### Crystals of space group P6_3/mmc, computed Sommerfeld coefficient and quasiparticle mass enhancement

Below are Sommerfeld coefficient and quasiparticle mass enhancement of 11 crystals of space group P6_3/mmc. The values come from PBEsol+DMFT calculations run in w2dynamics. Before this step, each structure was relaxed with r2SCAN. The calculations assume a paramagnet at 600 K. Atomic masses were taken from the formulas. They are not calculation output.

```
crystal   Sommerfeld coefficient γ (mJ/(K²·mol of atoms))  mass enhancement  mean atomic mass (u)
Al3Co                                                 0.5               1.1                  35.0
Nb2Al3Ir                                              1.4               1.1                  76.5
Mo3Ge                                                 1.5               1.1                  90.1
V2GaC                                                 1.7               1.2                  45.9
Ti3AlN2                                               1.7               1.2                  33.1
ZrAlNi2                                               2.0               1.1                  58.9
Ru3W                                                  2.9               1.1                 121.8
Co3Si                                                 4.8               1.5                  51.2
TiAg3                                                 5.5               1.7                  92.9
Ti3Ag                                                 6.2               1.4                  62.9
Fe3As                                                36.6               5.0                  60.6
```

Quasiparticle mass enhancement and Sommerfeld coefficient tend to rise together: where quasiparticle mass enhancement is larger, Sommerfeld coefficient is usually larger. An exception: V2GaC has a larger quasiparticle mass enhancement than Ru3W (1.2, 1.1), while its Sommerfeld coefficient of 1.7 mJ/(K²·mol of atoms) is smaller than the 2.9 mJ/(K²·mol of atoms) of Ru3W. The largest Sommerfeld coefficient in the table belongs to Fe3As (36.6 mJ/(K²·mol of atoms)), the smallest to Al3Co (0.5 mJ/(K²·mol of atoms)).